Point defects in crystals that contain arsenic: distance to the site's neighbours and change in volume per atom

Values for distance to the site's neighbours and change in volume per atom of 12 point defects in crystals that contain arsenic come from PBEsol calculations run in VASP.

| crystal | crystal structure | defect | mean distance to neighbours (Å) | change in volume (%) |
|---|---|---|---|---|
| Al2BAs3 | P3m1 | Si-doped, cell of 24 atoms | 2.00 | -0.572 |
| InAs | zinc blende | Te-doped, cell of 32 atoms | 2.80 | 1.848 |
| SrCu4As2 | R-3m | Y-doped, cell of 28 atoms | 3.20 | -2.480 |
| Al2In2SbAs3 | R3m | Ga-doped, cell of 32 atoms | 2.57 | -0.145 |
| Ga4In2SbAs5 | Cm | 25% Mg | 2.57 | -1.206 |
| Al2AsP | R3m | In-doped, cell of 28 atoms | 2.56 | 1.458 |
| Ga2SbAs | P-4m2 | 25% Sn | 2.58 | -0.163 |
| Al3Ga3Sb4As2 | Cm | Cd-doped, cell of 24 atoms | 2.69 | 0.821 |
| Al4SbAs2N | Pmm2 | P-doped, cell of 32 atoms | 2.36 | -0.697 |
| Ru2BiAsO6 | R3 | Ni-doped, cell of 30 atoms | 2.08 | 1.282 |
| AlIn4As5 | R3m | 20% Si | 2.60 | -0.867 |
| Al3In2As5 | Imm2 | Sn-doped, cell of 30 atoms | 2.68 | 1.617 |

The largest distance to the site's neighbours belongs to Y-doped SrCu4As2 (3.20 Å) and the smallest to Si-doped Al2BAs3 (2.00 Å). The distance to the site's neighbours says little about the change in volume per atom here.